### Maximum atomic spin moment and density of states near the Fermi level of sheets that contain arsenic

The table holds calculated maximum atomic spin moment and density of states near the Fermi level for 6 sheets that contain arsenic. The method was PBE+D3(BJ), and the program was VASP.

```
crystal                    form  max. spin moment of an atom (μB)  DOS within 0.2 eV of the Fermi level (states/eV per atom)
Fe2AsCl                2 layers                             2.368                                                       0.46
V2AsPS6            single layer                             1.800                                                       0.52
ZrVAs2Cl2              2 layers                             1.061                                                       0.55
Fe2AsI                 4 layers                             2.422                                                       0.60
VAsBr      parallel, As over Br                             0.779                                                       0.62
NbVAs2Br2          single layer                             0.771                                                       0.70
```

- NbVAs2Br2 has the highest density of states near the Fermi level in the table, 0.70 states/eV per atom. The lowest density of states near the Fermi level belongs to Fe2AsCl, with 0.46 states/eV per atom.
- Crystals with a larger maximum atomic spin moment mostly have a lower density of states near the Fermi level.
- Compare Fe2AsI and V2AsPS6. The maximum atomic spin moment is larger for Fe2AsI, 2.422 μB against 1.800 μB. Still, the density of states near the Fermi level of Fe2AsI is higher, 0.60 states/eV per atom against 0.52 states/eV per atom.